Table of elastic constant C11, formation energy and maximum zone-centre phonon frequency without LO shift for crystals of space group I4mm

This page collects 11 crystals of space group I4mm together with their elastic constant C11, formation energy and maximum zone-centre phonon frequency without LO shift, which we calculated with PET-MAD-S 1.6 using UPET 0.3.1.

```json
[
  {"crystal": "AlGaInSb3", "C11 (GPa)": 96.1, "formation energy (eV/atom)": -0.007, "max. phonon at Γ, no LO shift (cm⁻¹)": 266.87},
  {"crystal": "ZrHfCu", "C11 (GPa)": 146.3, "formation energy (eV/atom)": -0.140, "max. phonon at Γ, no LO shift (cm⁻¹)": 186.31},
  {"crystal": "AlGaInAs3", "C11 (GPa)": 138.4, "formation energy (eV/atom)": -0.172, "max. phonon at Γ, no LO shift (cm⁻¹)": 303.82},
  {"crystal": "SrAgSi3", "C11 (GPa)": 100.5, "formation energy (eV/atom)": -0.178, "max. phonon at Γ, no LO shift (cm⁻¹)": 350.50},
  {"crystal": "AlGaInP3", "C11 (GPa)": 165.6, "formation energy (eV/atom)": -0.197, "max. phonon at Γ, no LO shift (cm⁻¹)": 387.17},
  {"crystal": "ScInBiN3", "C11 (GPa)": 319.1, "formation energy (eV/atom)": -0.330, "max. phonon at Γ, no LO shift (cm⁻¹)": 546.08},
  {"crystal": "AlGaInN3", "C11 (GPa)": 523.0, "formation energy (eV/atom)": -0.418, "max. phonon at Γ, no LO shift (cm⁻¹)": 698.28},
  {"crystal": "SrPd2AsP", "C11 (GPa)": 138.8, "formation energy (eV/atom)": -0.872, "max. phonon at Γ, no LO shift (cm⁻¹)": 268.59},
  {"crystal": "Zr2Nb3C2N3", "C11 (GPa)": 399.8, "formation energy (eV/atom)": -1.220, "max. phonon at Γ, no LO shift (cm⁻¹)": 603.89},
  {"crystal": "ZrHf2C2N", "C11 (GPa)": 419.1, "formation energy (eV/atom)": -1.430, "max. phonon at Γ, no LO shift (cm⁻¹)": 578.62},
  {"crystal": "ZrHfNbN3", "C11 (GPa)": 405.6, "formation energy (eV/atom)": -1.698, "max. phonon at Γ, no LO shift (cm⁻¹)": 554.72}
]
```

The formation energy and the elastic constant C11 broadly move in opposite directions here, with a higher formation energy typically paired with a lower elastic constant C11. ZrHfCu and SrAgSi3 break the pattern: ZrHfCu has the higher formation energy of the two (-0.140 eV/atom versus -0.178 eV/atom), and still its elastic constant C11 (146.3 GPa) is higher than that of SrAgSi3 (100.5 GPa). Splitting the table helps here: the 4 crystals that contain zirconium reach a mean formation energy of -1.122 eV/atom, and the remaining ones -0.311 eV/atom.

Calculations of this kind do not tell us whether all of these crystals can actually be made, and some of them exist only on paper.